## Sheets that contain oxygen, calculated net spin moment per atom, band gap, work function and energy above the bulk

For 9 sheets that contain oxygen, the net spin moment per atom, band gap, work function and energy above the bulk were calculated with PBE+D3(BJ) in VASP and are given in the table.

```
crystal	form	net moment per atom (μB)	band gap (eV)	work function (eV)	energy above the bulk (J/m²)
Mn2FeO6	2 layers	0.889	0.000	7.3	0.250
Mn3CrO8	2 layers	0.917	0.000	7.2	0.276
FeCoO4	2 layers	0.500	0.000	7.5	0.294
NdIO	single layer	1.000	0.000	5.2	0.319
CoNiO4	single layer	0.167	0.000	7.7	0.330
CrCo3O8	2 layers	0.262	0.000	7.6	0.331
CrNiO4	2 layers	0.333	0.000	7.3	0.341
CoO2	3 layers	0.319	0.000	7.7	0.349
V2CO2	3 layers	0.147	0.000	5.3	0.457
```

Energy above the bulk ranges from 0.250 J/m² for Mn2FeO6 to 0.457 J/m² for V2CO2. Where the net spin moment per atom is larger, the energy above the bulk is mostly lower. Compare NdIO with Mn2FeO6: net spin moment per atom 1.000 μB against 0.889 μB, energy above the bulk 0.319 J/m² against 0.250 J/m². The net spin moment per atom of NdIO is larger, yet its energy above the bulk is higher.